Films with (100) faces, surface energy and mean nearest-neighbour distance

The table holds the surface energy and mean nearest-neighbour distance of 11 films with (100) faces. All values are my own calculations with PET-OMAD-S, run in UPET.

```json
[
  {"crystal": "Zr4ZnPt(100)", "crystal structure": "C2/m", "film": "16.3 Å", "surface energy (J/m²)": 2.0, "mean nearest-neighbour distance (Å)": 2.812},
  {"crystal": "TeSe(100)", "crystal structure": "C2", "film": "5.6 Å", "surface energy (J/m²)": 0.4, "mean nearest-neighbour distance (Å)": 2.774},
  {"crystal": "Ag8Au(100)", "crystal structure": "I4/mmm", "film": "4.3 Å", "surface energy (J/m²)": 1.3, "mean nearest-neighbour distance (Å)": 2.759},
  {"crystal": "In5Sb3As2(100)", "crystal structure": "I-4m2", "film": "9.2 Å", "surface energy (J/m²)": 0.4, "mean nearest-neighbour distance (Å)": 2.709},
  {"crystal": "NbMo(100)", "crystal structure": "Cmmm", "film": "6.5 Å", "surface energy (J/m²)": 3.1, "mean nearest-neighbour distance (Å)": 2.640},
  {"crystal": "ZrPtGe2(100)", "crystal structure": "Pmn2_1", "film": "4.1 Å", "surface energy (J/m²)": 1.3, "mean nearest-neighbour distance (Å)": 2.575},
  {"crystal": "NbMo2(100)", "crystal structure": "Fmmm", "film": "4.8 Å", "surface energy (J/m²)": 3.2, "mean nearest-neighbour distance (Å)": 2.554},
  {"crystal": "Ga2InAs3(100)", "crystal structure": "I-4m2", "film": "6.2 Å", "surface energy (J/m²)": 0.6, "mean nearest-neighbour distance (Å)": 2.492},
  {"crystal": "In2BAs3(100)", "crystal structure": "Imm2", "film": "9.8 Å", "surface energy (J/m²)": 0.4, "mean nearest-neighbour distance (Å)": 2.254},
  {"crystal": "Sc4AlN5(100)", "crystal structure": "C2/m", "film": "9.1 Å", "surface energy (J/m²)": 3.4, "mean nearest-neighbour distance (Å)": 2.042},
  {"crystal": "GaInO3(100)", "crystal structure": "C2/m", "film": "12.7 Å", "surface energy (J/m²)": 0.5, "mean nearest-neighbour distance (Å)": 1.908}
]
```

The largest mean nearest-neighbour distance here belongs to Zr4ZnPt(100), at 2.812 Å. At the other end is GaInO3(100), with 1.908 Å. Knowing the surface energy of a crystal in this table tells me little about its mean nearest-neighbour distance.